## Calculated volumes per atom for crystals of two elements

Below are calculated values of the volumes per atom for 13 crystals of two elements, obtained with PBE in VASP 6.6.1. The mean atomic mass is not a result of the calculations but follows directly from the formula.

| crystal | structure | volume per atom (Å³) | mean atomic mass (u) |
|---|---|---|---|
| NaCu2 | P6/mmm | 15.7 | 50.0 |
| Al4Ni | R-3c | 15.7 | 33.3 |
| TiB2 | P6_3/mmc | 9.4 | 23.2 |
| GaW2 | fluorite | 17.6 | 145.8 |
| Mg4Se | P3m1 | 30.9 | 35.2 |
| RbAl2 | I4/mcm | 34.8 | 46.5 |
| Al3Ag4 | Cmmm | 18.3 | 73.2 |
| MoSn | zinc blende | 29.3 | 107.3 |
| CuMo | rock salt | 15.4 | 79.7 |
| GaP3 | P4/mmm | 15.9 | 40.7 |
| Ge3P4 | P4/mmm | 18.4 | 48.8 |
| CsAs3 | Cu3Au type | 26.3 | 89.4 |
| Ca3C | Cu3Au type | 23.2 | 33.1 |

No consistent trend links the mean atomic mass to the volume per atom in these data. RbAl2 stands out with the largest volume per atom, 34.8 Å³, whereas the smallest value, 9.4 Å³, is found for TiB2.